**Calculated minimum direct gap and effective electron mass of crystals that contain selenium**

For 8 crystals that contain selenium, the minimum direct gap and effective electron mass were calculated with LDA, using VASP. The results are gathered in the table below. All structures had already been relaxed with PBEsol. The calculations here used those structures. Do not count the mean atomic mass among the results. You can work it out from the formula.

| crystal | minimum direct gap (eV) | electron mass (mₑ) | mean atomic mass (u) |
|---|---|---|---|
| GaCu2BSe4 (I-4) | 0.905 | 0.10 | 65.44 |
| Ga2HgSe2 (C2/m) | 0.914 | 0.11 | 99.60 |
| MgZnSe2 (P3m1) | 1.477 | 0.12 | 61.91 |
| Na3AlSeC (Ima2) | 0.904 | 0.17 | 31.16 |
| Mg2Sn2SeS3 (Pm) | 0.543 | 0.30 | 57.65 |
| MgAl2Se2S2 (I4_1md) | 1.668 | 0.37 | 42.90 |
| Si3GeAs4SeO (P1) | 0.633 | 0.54 | 55.15 |
| Si3GeSeN4O (P1) | 3.556 | 0.69 | 30.79 |

Now compare mean atomic mass and effective electron mass. Crystals with a higher mean atomic mass mostly have a smaller effective electron mass. This is a tendency, not a strict rule. Here is a case that breaks the rule. Si3GeAs4SeO has a mean atomic mass of 55.15 u, Na3AlSeC one of 31.16 u. So the mean atomic mass is higher for Si3GeAs4SeO. Its effective electron mass is 0.54 mₑ, though, and that is larger than 0.17 mₑ for Na3AlSeC.